### Crystals of three elements: effective electron mass and formation energy

Here we collect calculated effective electron mass and formation energy for 14 crystals of three elements. The calculations used PBEsol and were run in VASP.

\begin{tabular}{lrrr}
\hline
crystal & structure & electron mass (mₑ) & formation energy (eV/atom) \\
\hline
Sc2In4O9 & Cm & 0.259 & -2.25 \\
Ca2In2O5 & Ima2 & 0.324 & -2.22 \\
BaLi2O2 & I4\_1/amd & 0.426 & -2.02 \\
MgZn3O4 & P3m1 & 0.204 & -1.80 \\
Rb2CO3 & P6\_3/mcm & 0.494 & -1.75 \\
Sc3BN4 & P2\_1/m & 0.474 & -1.52 \\
Sc5BN6 & P3m1 & 0.406 & -1.43 \\
MgCdCl4 & I-4 & 0.488 & -1.42 \\
Sn2SO3 & R-3m & 0.286 & -1.29 \\
Cs5RbO6 & Imm2 & 0.574 & -1.12 \\
Na3S2O & P3 & 0.314 & -0.98 \\
CsCrS2 & R-3m & 0.486 & -0.88 \\
Bi2SeS2 & Pnma & 0.301 & -0.38 \\
Ga2InN3 & R3 & 0.099 & -0.38 \\
\hline
\end{tabular}

The formation energy and the effective electron mass do not appear to be related in any clear way for these crystals. Averaged over the 4 crystals that contain sulfur, the formation energy is -0.88 eV/atom. For the remaining crystals the mean is -1.59 eV/atom.